### Crystals with the rock-salt structure: calculated lattice parameters a

I ran PBEsol calculations in VASP for 10 crystals with the rock-salt structure, and the table below gives the lattice parameters a that came out of them. The column with the mean atomic mass needs no calculation, as it is fixed by the formula.

```
crystal  a (Å)  mean atomic mass (u)
MgO       4.22                 20.15
WC        4.35                 97.93
AlCo      4.73                 42.96
CaO       4.78                 28.04
SrO       5.13                 51.81
GaAs      5.31                 72.32
BaO       5.53                 76.66
LuSe      5.56                126.97
CdSe      5.64                 95.69
PbTe      6.44                167.40
```

The mean atomic mass and the lattice parameter a broadly go together here, so that a higher mean atomic mass usually comes with a larger lattice parameter a. Not every pair fits, though. WC has a mean atomic mass of 97.93 u and SrO one of 51.81 u, so WC is the one with the higher mean atomic mass, and still its lattice parameter a of 4.35 Å is smaller than the 5.13 Å of SrO.

Take MgO 4.22 Å, CaO 4.78 Å, SrO 5.13 Å, BaO 5.53 Å, where one element moves down its group and the rest stay the same. The lattice parameter a goes up at every step. PbTe comes out with the largest lattice parameter a in the table (6.44 Å), and MgO with the smallest lattice parameter a (4.22 Å).